Calculations with SevenNet-l3i5 in SevenNet supply the bulk modulus, longitudinal speed of sound and lattice parameter c of the 6 crystals of space group I-4m2 that contain sulfur shown below. It should be understood that the mean atomic mass follows from the formula and is not a calculated result.

\begin{tabular}{lrrrr}
\hline
crystal & mean atomic mass (u) & bulk modulus (GPa) & longitudinal speed of sound (km/s) & c (Å) \\
\hline
ZnCd2S3 & 64 & 58.8 & 4.3 & 17.50 \\
BeCd2Se2S & 71 & 55.1 & 4.1 & 17.98 \\
Zn3Te2S & 81 & 52.2 & 4.0 & 17.80 \\
MgCd2Se2S & 73 & 47.6 & 4.0 & 18.09 \\
ZnCd2Se2S & 80 & 50.7 & 3.8 & 18.03 \\
Cd2HgSe2S & 103 & 47.2 & 3.4 & 18.44 \\
\hline
\end{tabular}

The longitudinal speed of sound ranges from 3.4 km/s for Cd2HgSe2S to 4.3 km/s for ZnCd2S3. Crystals with a higher longitudinal speed of sound tend, on the whole, to have a lower mean atomic mass. An exception is found in Zn3Te2S and ZnCd2Se2S. The longitudinal speed of sound of Zn3Te2S is higher (4.0 km/s against 3.8 km/s), but its mean atomic mass, at 81 u, is higher than that of ZnCd2Se2S, at 80 u.